Calculations with PET-OMAD-S in UPET were performed for 10 crystals that contain titanium, and the resulting mean nearest-neighbour distance and formation energy are collected in the table below. The mean atomic mass is determined by the formula alone and does not come from the calculations.

| crystal | mean atomic mass (u) | mean nearest-neighbour distance (Å) | formation energy (eV/atom) |
|---|---|---|---|
| Ti7NbN8 (C2/m) | 34 | 2.1012 | -1.867 |
| Ti3CN2 (C2/c) | 31 | 2.1010 | -1.667 |
| HfTi2SnS8 (C222) | 54 | 2.3986 | -0.996 |
| TiSe (CsCl type) | 63 | 2.7380 | -0.943 |
| Ti2SiC (Pmmn) | 34 | 2.1681 | -0.655 |
| HfTi2VSi8 (Pm) | 46 | 2.4902 | -0.589 |
| TiTaWC (P-6m2) | 106 | 2.3146 | -0.301 |
| Ti2CuRu (P4mm) | 65 | 2.5631 | -0.218 |
| TiSi5C6 (R3) | 22 | 1.8962 | -0.178 |
| Ti3Nb (I4/mmm) | 59 | 2.7061 | 0.066 |

Of the crystals listed, TiSe has the largest mean nearest-neighbour distance, at 2.7380 Å, and TiSi5C6 the smallest, at 1.8962 Å. As a rule, the crystals with the higher mean atomic mass are also those with the larger mean nearest-neighbour distance. TiTaWC and Ti3Nb run against this tendency. Although TiTaWC has the higher mean atomic mass (106 u, compared with 59 u for Ti3Nb), its mean nearest-neighbour distance of 2.3146 Å is smaller than the 2.7061 Å of Ti3Nb.